Calculated mean nearest-neighbour distance, density and effective electron mass are given for 11 crystals of three elements. The calculations were done with r2SCAN+D3(BJ) in VASP. Unlike the other columns, the mean atomic mass is taken from the formula. No calculation is needed for it.

\begin{tabular}{lrrrr}
\hline
crystal & mean nearest-neighbour distance (Å) & mean atomic mass (u) & density (g/cm³) & electron mass (mₑ) \\
\hline
GaIn3S4 (Pm) & 2.44 & 68 & 4.5 & 0.21 \\
Sb4Se3S3 (Pmn2\_1) & 2.56 & 82 & 5.2 & 0.39 \\
GaInS2 (C2/m) & 2.37 & 62 & 4.3 & 0.21 \\
SrPbBr4 (P4/nmm) & 2.99 & 102 & 5.3 & 0.58 \\
Bi3SbS8 (Cm) & 2.41 & 84 & 5.8 & 0.48 \\
HfSeS (C2/m) & 2.58 & 97 & 6.7 & 0.60 \\
SrPbF4 (P4/nmm) & 2.32 & 62 & 6.5 & 0.63 \\
ZnHgSe2 (P-4m2) & 2.51 & 106 & 6.9 & 0.04 \\
AlB7P8 (Fmm2) & 1.88 & 22 & 2.1 & 0.30 \\
In4Se3S3 (P2/m) & 2.61 & 79 & 5.4 & 0.27 \\
Al2SbP (P-4m2) & 2.47 & 52 & 3.5 & 0.26 \\
\hline
\end{tabular}

At the top of the range in mean nearest-neighbour distance stands SrPbBr4, with 2.99 Å. At the bottom stands AlB7P8, with 1.88 Å. A tendency is seen between mean atomic mass and mean nearest-neighbour distance. Where the mean atomic mass is higher, the mean nearest-neighbour distance is mostly larger too. ZnHgSe2 is an exception. Its mean atomic mass is higher than that of In4Se3S3 (106 u against 79 u). Yet its mean nearest-neighbour distance, 2.51 Å, is smaller than that of In4Se3S3, 2.61 Å.